For 14 crystals of three elements, the densities of states near the Fermi level were calculated with FLEUR MaX-R8.1 at the LDA (VWN) level and are given in the table. All structures used here had previously been relaxed with PBE+D3(BJ). Values of the mean atomic mass follow from the composition and were not obtained from the calculations.

| crystal | mean atomic mass (u) | DOS within 0.2 eV of the Fermi level (states/eV per atom) |
|---|---|---|
| HfMoSe4 (P2/m) | 98.4 | 0.59 |
| HfVSe4 (P2/m) | 90.9 | 0.56 |
| ReTeS (P-6m2) | 115.3 | 0.88 |
| TiPBr (Pmmn) | 52.9 | 0.23 |
| MoSO (P4/nmm) | 48.0 | 0.57 |
| ZrTiSe4 (P2/m) | 75.8 | 0.23 |
| NbBiSe4 (P-6m2) | 103.0 | 0.85 |
| MoPBr (P-6m2) | 68.9 | 0.87 |
| VAsF (P3m1) | 48.3 | 0.62 |
| ZrTeSe (P3m1) | 99.3 | 0.27 |
| NbSeS (P6_3mc) | 68.0 | 0.91 |
| ReSnSe4 (P-6m2) | 103.5 | 0.57 |
| CuSnO2 (I4mm) | 53.6 | 0.57 |
| NbPBr (P3m1) | 67.9 | 0.90 |

No clear relation between the mean atomic mass and the density of states near the Fermi level can be seen in this table. The 3 crystals that contain niobium have a mean density of states near the Fermi level of 0.89 states/eV per atom. For the others, the mean is 0.54 states/eV per atom.